### Table of distance to the site's neighbours and gap between filled and empty levels for tin-doped crystals

The table below lists the distance to the site's neighbours and gap between filled and empty levels of 13 tin-doped crystals, calculated with r2SCAN in the unnamed code.

| crystal | crystal structure | defect | mean distance to neighbours (Å) | gap between filled and empty levels (eV) |
|---|---|---|---|---|
| AlIn3Se4 | – | Sn-doped, sheet, cell of 24 atoms | 2.775 | 0.506 |
| Al3In5As4P4 | Cm | Sn-doped, cell of 32 atoms | 2.607 | 0.000 |
| Y3InN4 | I4/mmm | Sn-doped, cell of 32 atoms | 2.414 | 0.000 |
| LiRuBi2O6 | P2_1/c | Sn-doped, cell of 40 atoms | 2.362 | 0.263 |
| MgZn4O5 | I4/mmm | Sn-doped, cell of 50 atoms | 2.314 | 0.964 |
| SiC | P6_3mc | Sn-doped, cell of 72 atoms | 2.282 | 1.214 |
| Sc3InN4 | C2/m | Sn-doped, cell of 32 atoms | 2.236 | 0.000 |
| Al3GaO6 | R3 | Sn-doped, cell of 40 atoms | 2.175 | 0.342 |
| LiInTl2F6 | Fm-3m | Sn-doped, cell of 40 atoms | 2.145 | 0.627 |
| ZnCdO2 | P3m1 | Sn-doped, cell of 48 atoms | 2.077 | 0.000 |
| PbSb2O6 | P-31m | Sn-doped, cell of 54 atoms | 2.067 | 0.000 |
| V3Bi3N8 | Pm | Sn-doped, cell of 28 atoms | 2.056 | 0.000 |
| MnNiF6 | R-3 | Sn-doped, cell of 32 atoms | 1.964 | 1.738 |

Averaged over the 3 crystals that contain nitrogen, the gap between filled and empty levels is 0.000 eV. The remaining crystals give a mean of 0.565 eV. Within this set, the gap between filled and empty levels does not follow the distance to the site's neighbours in any recognizable way.